For 13 crystals that contain niobium I ran PET-OMat-S calculations in UPET 0.3.1. The table shows the resulting density and mean nearest-neighbour distance. The mean atomic mass in the table is taken from the formula and is not a calculation result.

| crystal | mean atomic mass (u) | density (g/cm³) | mean nearest-neighbour distance (Å) |
|---|---|---|---|
| Ta4NbMo (C2/m) | 152.1 | 14.16 | 2.7887 |
| NbPd2MoSi2 (Pmn2_1) | 76.3 | 8.51 | 2.4938 |
| ZrNb2Pb3O9 (P4/mmm) | 69.5 | 8.15 | 2.2296 |
| Hf2NbMo3N6 (P-62m) | 68.5 | 10.50 | 2.2054 |
| Nb3Co12Mo (P4/mmm) | 67.6 | 9.40 | 2.5356 |
| NbBiO4 (P-4m2) | 61.0 | 7.88 | 2.1475 |
| HfNbO4 (Cmmm) | 55.9 | 7.39 | 2.0795 |
| Ba2YNbO6 (P4/mmm) | 55.2 | 5.84 | 2.2454 |
| TaNbO5 (Pm) | 50.6 | 5.88 | 1.9458 |
| Nb3CrN4 (Imm2) | 48.3 | 7.68 | 2.1650 |
| NbV2IrO8 (C2/m) | 42.9 | 6.47 | 1.9720 |
| TiNbMn2O6 (R3) | 34.7 | 4.90 | 2.0007 |
| Li4NbO4 (I4/m) | 20.5 | 3.10 | 1.9508 |

I get the largest mean nearest-neighbour distance for Ta4NbMo, 2.7887 Å, and the smallest mean nearest-neighbour distance for TaNbO5, 1.9458 Å. Crystals with a larger mean nearest-neighbour distance mostly have a higher mean atomic mass as well, though not in every case. It doesn't hold for every pair. For TiNbMn2O6 I get a mean nearest-neighbour distance of 2.0007 Å and a mean atomic mass of 34.7 u, for TaNbO5 a mean nearest-neighbour distance of 1.9458 Å and a mean atomic mass of 50.6 u, so TiNbMn2O6 has the larger mean nearest-neighbour distance but its mean atomic mass is lower.